# Sheets that contain tin: electron affinity, minimum direct gap and ionisation energy

This table lists electron affinity, minimum direct gap and ionisation energy for 11 sheets that contain tin, all calculated with r2SCAN in VASP 6.6.1. For the structures, we started from ones relaxed with rev-vdW-DF2.

| crystal | form | electron affinity (eV) | minimum direct gap (eV) | ionisation energy (eV) |
|---|---|---|---|---|
| SnPbO2 | 4 layers | 3.9 | 1.962 | 4.94 |
| SnO | 2 layers | 3.1 | 2.740 | 5.47 |
| Sn2SeS | single layer | 3.2 | 1.543 | 4.62 |
| SnSb2Te4 | 2 layers | 4.2 | 0.458 | 4.69 |
| GeSnS2 | single layer | 3.8 | 1.694 | 4.94 |
| GeSnSb4Te8 | single layer | 4.1 | 0.879 | 4.82 |
| GeSnS3 | single layer | 3.7 | 2.146 | 5.81 |
| PtSnP2Se6 | 2 layers | 4.6 | 0.957 | 5.56 |
| HfSnO3 | 2 layers | 2.4 | 3.784 | 5.27 |
| SnSe | 2 layers | 3.5 | 1.248 | 4.52 |
| CdSnP2S6 | single layer | 3.7 | 2.429 | 5.86 |

The range of minimum direct gap runs from 0.458 eV for SnSb2Te4 up to 3.784 eV for HfSnO3. Crystals with a larger minimum direct gap mostly have a smaller electron affinity.

SnPbO2 and SnSe don't follow the trend. The minimum direct gap of SnPbO2 is 1.962 eV, that of SnSe 1.248 eV, yet SnPbO2 has the larger electron affinity: 3.9 eV against 3.5 eV. The 3 crystals that contain oxygen have a mean minimum direct gap of 2.829 eV, the rest 1.419 eV.